# Computed band gaps for crystals of four elements

Runs in VASP 6.6.1 with MVS gave the band gaps of the 11 crystals of four elements listed in the table. Geometry: relaxed with r2SCAN prior to the calculations recorded here. Mean atomic mass was not a result of the runs. It was worked out from each formula.

| crystal | structure | mean atomic mass (u) | band gap (eV) |
|---|---|---|---|
| Ta2VWN4 | P3m1 | 81.6 | 0.00 |
| TaMoSi2Ge2 | Amm2 | 79.7 | 0.00 |
| Hg4Te2SeS | P3m1 | 146.1 | 0.23 |
| Y2TaN3O | Immm | 59.5 | 0.80 |
| Al2BAsP2 | P3m1 | 33.6 | 1.15 |
| Al3AsPN | Imm2 | 33.5 | 1.23 |
| Cd4Te2SeS | P3m1 | 102.0 | 1.38 |
| Zn4Te2SeS | P3m1 | 78.5 | 1.69 |
| Si2GeSn3N8 | Cm | 42.6 | 2.01 |
| ZnAlNO | Pmc2_1 | 30.6 | 2.73 |
| Mg2ZnC3N6 | C2/m | 19.5 | 3.79 |

Down the group, step by step, the band gap went down without exception: Zn4Te2SeS 1.69 eV, Cd4Te2SeS 1.38 eV, Hg4Te2SeS 0.23 eV. In most cases, a crystal with a higher mean atomic mass showed a smaller band gap.

Cd4Te2SeS and Y2TaN3O were one exception. Although Cd4Te2SeS had the higher mean atomic mass (102.0 u, against 59.5 u for Y2TaN3O), its band gap of 1.38 eV was larger than the 0.80 eV of Y2TaN3O. For Zn4Te2SeS and Al2BAsP2 the tendency did not hold either. The mean atomic mass was 78.5 u for Zn4Te2SeS and 33.6 u for Al2BAsP2, so the mean atomic mass of Zn4Te2SeS was higher. The band gap was 1.69 eV for Zn4Te2SeS and 1.15 eV for Al2BAsP2, so the band gap of Zn4Te2SeS was larger. For the 3 crystals that contain zinc, the mean band gap came to 2.74 eV. For the remaining crystals it came to 0.85 eV. TaMoSi2Ge2 and Zn4Te2SeS had nearly the same mean atomic mass (79.7 u and 78.5 u) but clearly different values of band gap (0.00 eV and 1.69 eV). The calculations left open whether each of these crystals can be made. Some were only ever described on paper.